This entry collects volume per atom and band gap of 6 crystals that contain lanthanum, each obtained with r2SCAN+D3(BJ) in GPAW.

```
crystal         structure  volume per atom (Å³)  band gap (eV)
LaPb3          Cu3Au type                  29.6          0.000
LaB6                Pm-3m                  10.1          0.000
LaS             rock salt                  25.1          0.000
LaInTe3              P3m1                  38.1          0.678
LaAlTe3              P3m1                  35.9          0.793
LaAlO3   cubic perovskite                  10.8          4.019
```

The volume per atom and the band gap show no clear relation in this table.